The unnamed code was used to calculate density, electron–phonon coupling constant and c-axis phonon-limited resistivity at 300 K at the PBEsol level for 11 crystals that contain hafnium, and the table reports the values obtained.

| crystal | structure | density (g/cm³) | electron–phonon coupling λ | c-axis phonon-limited resistivity at 300 K (μΩ cm) |
|---|---|---|---|---|
| HfAl3 | I4/mmm | 6.369 | 0.2 | 10.3 |
| HfNbSi2 | R-3m | 7.772 | 0.8 | 72.9 |
| HfTi2C3 | I4/mmm | 7.988 | 0.2 | 17.7 |
| ScHfN2 | P4/nmm | 9.285 | 0.4 | 12.2 |
| ZrHf2TiN4 | P4mm | 10.349 | 0.9 | 20.5 |
| Hf2CN | R-3m | 13.425 | 0.4 | 10.4 |
| Hf2TaC3 | P-3m1 | 13.523 | 0.4 | 16.7 |
| HfWC2 | P-3m1 | 13.780 | 0.8 | 42.4 |
| HfTaC2 | R-3m | 13.822 | 0.5 | 13.6 |
| HfTa2C3 | I4/mmm | 14.105 | 0.7 | 14.7 |
| Hf2TaN3 | P-6m2 | 14.200 | 0.6 | 54.1 |

The highest c-axis phonon-limited resistivity at 300 K in the table belongs to HfNbSi2 (72.9 μΩ cm), the lowest to HfAl3 (10.3 μΩ cm). In general, where the electron–phonon coupling constant is larger, the c-axis phonon-limited resistivity at 300 K is higher too. HfTaC2 and HfTi2C3 deviate from this tendency. HfTaC2 has the larger electron–phonon coupling constant of the two (0.5 against 0.2), yet its c-axis phonon-limited resistivity at 300 K is lower than that of HfTi2C3 (13.6 μΩ cm against 17.7 μΩ cm).